# Ionisation energy, band gap and electron affinity of films with (100) faces

These 7 films with (100) faces are listed with their ionisation energy, band gap and electron affinity, which we calculated with HSE06@PBE in GPAW 26.7.0. Structure relaxation was done first, with PBE, and the values here build on those structures.

```
crystal        crystal structure    film  ionisation energy (eV)  band gap (eV)  electron affinity (eV)
AlGa2Sb3(100)               Imm2   4.4 Å                     5.3          1.679                     3.6
Bi2Se3(100)                 Pnma  11.7 Å                     5.7          1.551                     4.2
MgGeN2(100)               Pna2_1   5.6 Å                     5.8          2.613                     3.2
ZnCd2Se3(100)              I-4m2   8.5 Å                     6.3          2.195                     4.1
GaAlN2(100)               Pmn2_1   7.9 Å                     6.6          3.365                     3.2
Cd2SnF6(100)              I4/mmm   5.9 Å                     6.7          2.867                     3.8
Nb2O5(100)                  C2/m  12.9 Å                     7.1          3.496                     3.6
```

Looking at band gap, the range runs from 1.551 eV for Bi2Se3(100) up to 3.496 eV for Nb2O5(100). Sort by ionisation energy and the band gap mostly climbs along, though a few crystals step out of line. Compare Bi2Se3(100) and AlGa2Sb3(100). The ionisation energy of Bi2Se3(100) is higher (5.7 eV against 5.3 eV), but its band gap is smaller (1.551 eV against 1.679 eV).